### Crystals of space group P-42m: calculated density, mean nearest-neighbour distance and band gap

The table lists the density, mean nearest-neighbour distance and band gap of 13 crystals of space group P-42m, as calculated at the r2SCAN level with the unnamed code.

| crystal | density (g/cm³) | mean nearest-neighbour distance (Å) | band gap (eV) |
|---|---|---|---|
| GeSnPb6 | 7.73 | 2.8623 | 0.000 |
| MgCd5As4 | 5.77 | 2.7276 | 0.000 |
| In2HgS4 | 5.07 | 2.4957 | 1.477 |
| AlGa2InAs4 | 5.00 | 2.4865 | 0.941 |
| Mg2ZnAs2P4 | 3.30 | 2.4859 | 0.000 |
| Si6GeSn | 3.38 | 2.4076 | 0.325 |
| LiCuS | 3.98 | 2.3976 | 1.099 |
| Cu2ZnSnS4 | 4.60 | 2.3204 | 0.192 |
| Al2HgS4 | 4.01 | 2.3125 | 1.953 |
| NaInO | 3.97 | 2.1792 | 0.000 |
| InAgO | 6.56 | 2.1400 | 0.000 |
| HfNb3O8 | 7.48 | 2.0038 | 0.000 |
| Al2GaInN4 | 5.17 | 1.9437 | 2.368 |

The density of Al2HgS4, 4.01 g/cm³, is close to that of NaInO, 3.97 g/cm³. The band gap, however, is 1.953 eV for Al2HgS4 and 0.000 eV for NaInO. From the values obtained, no clear connection between the density and the band gap is found. When the crystals are divided according to whether they contain aluminium, mean band gaps of 1.754 eV (for the 3 that do) and 0.309 eV (for the others) are found.